**Calculated outward shift of the neighbours, defect formation energy and maximum shift of a host atom for aluminium vacancies**

The outward shift of the neighbours, defect formation energy and maximum shift of a host atom of 16 aluminium vacancies are given in the table. All of them were obtained from calculations with PET-OMAD-S in UPET.

| crystal | crystal structure | defect | mean outward shift of neighbours (Å) | defect formation energy (eV) | max. shift of a host atom (Å) |
|---|---|---|---|---|---|
| AlCu6Sn | Pmm2 | Al vacancy, cell of 31 atoms | -0.01 | 2.2 | 0.029 |
| CaAlAs | P3m1 | Al vacancy, cell of 26 atoms | -0.19 | 0.1 | 0.659 |
| Ti2AlN | Cmcm | Al vacancy, −0.5% biaxial strain in the (10-10) plane, cell of 31 atoms | -0.01 | 2.8 | 0.048 |
| Zr3Ta3Al2C4 | P-3m1 | Al vacancy, cell of 35 atoms | -0.01 | 2.6 | 0.060 |
| Ti3NbAl2C2 | P3m1 | Al vacancy (next to 6 Al, 3 Nb and 3 Ti), cell of 31 atoms | -0.01 | 2.7 | 0.056 |
| BaAl4 | I4/mmm | Al vacancy (5-fold site), cell of 44 atoms | -0.15 | 1.1 | 0.170 |
| ScHf3Al12 | P4mm | Al vacancy (site 1 of 8), cell of 31 atoms | -0.02 | 1.7 | 0.077 |
| Al2GaSb2As | Imm2 | Al vacancy, cell of 29 atoms | -0.37 | 2.4 | 0.449 |
| Al6GaAs6P | Imm2 | Al vacancy (site 3 of 6), cell of 27 atoms | -0.20 | 3.7 | 0.224 |
| KLaAl8 | C2/m | Al vacancy (site 1 of 4), cell of 29 atoms | -0.61 | 0.7 | 0.790 |
| Al2GaP3 | C222 | Al vacancy (site 3 of 3), cell of 23 atoms | -0.09 | 4.8 | 0.116 |
| Ti4Al2CN | P-3m1 | Al vacancy, cell of 31 atoms | 0.00 | 2.7 | 0.042 |
| Al5Ni3 | C2/m | Al vacancy (next to 7 Al and 5 Ni), cell of 31 atoms | -0.04 | 1.4 | 0.762 |
| ZrAl3 | I4/mmm | Al vacancy (site 2 of 3), cell of 31 atoms | -0.02 | 2.1 | 0.083 |
| LaAlSi | I4_1md | Al vacancy, cell of 29 atoms | -0.06 | 0.5 | 0.119 |
| Al4Cu | Immm | Al vacancy (next to 11 Al and 1 Cu), cell of 34 atoms | -0.06 | 0.5 | 0.123 |

Of the crystals in the table, the Al vacancy in KLaAl8 has the largest maximum shift of a host atom (0.790 Å) and the Al vacancy in AlCu6Sn the smallest maximum shift of a host atom (0.029 Å). There is a tendency for a larger outward shift of the neighbours to go with a smaller maximum shift of a host atom. It is a tendency, not a strict rule.

An example that does not fit is the Al vacancy in Al5Ni3, whose outward shift of the neighbours of -0.04 Å is larger than the -0.15 Å of the Al vacancy in BaAl4, while its maximum shift of a host atom, at 0.762 Å, is larger than the 0.170 Å of the Al vacancy in BaAl4. Averaged over the 3 crystals that contain arsenic, the maximum shift of a host atom is 0.444 Å. For the remaining crystals the mean is 0.190 Å.

The defects are neutral, and their energies refer to atoms exchanged with the pure elements.